## Crystals of three elements: minimum optical phonon frequency and Poisson's ratio

Below are 8 crystals of three elements. For each one the minimum optical phonon frequency and Poisson's ratio were calculated with PET-MAD-S 1.6, using UPET.

\begin{tabular}{lrr}
\hline
crystal & min. optical phonon at Γ (cm⁻¹) & Poisson's ratio \\
\hline
HfWN2 (P-6) & 143 & 0.2623 \\
GeSn2C (P-4m2) & 85 & 0.3000 \\
Mg3GaC (Pm-3m) & 126 & 0.2764 \\
ZrTiSn2 (Pmn2\_1) & 61 & 0.2848 \\
Hg4TeS3 (P3m1) & 19 & 0.3730 \\
In5Sb3As2 (R3m) & 27 & 0.3050 \\
Mg3Hg2Te5 (I-4m2) & 20 & 0.3594 \\
TiAl2Ag (P4/mmm) & 105 & 0.3013 \\
\hline
\end{tabular}

The minimum optical phonon frequency ranges from 19 cm⁻¹ for Hg4TeS3 to 143 cm⁻¹ for HfWN2. Sort the crystals by Poisson's ratio. The minimum optical phonon frequency then mostly falls. So a higher Poisson's ratio tends to mean a lower minimum optical phonon frequency. TiAl2Ag has a higher Poisson's ratio than ZrTiSn2 (0.3013 against 0.2848). Yet its minimum optical phonon frequency is higher: 105 cm⁻¹ against 61 cm⁻¹. The Poisson's ratio of In5Sb3As2 is 0.3050, close to the 0.3013 of TiAl2Ag. The minimum optical phonon frequency, however, is 27 cm⁻¹ for In5Sb3As2 and 105 cm⁻¹ for TiAl2Ag.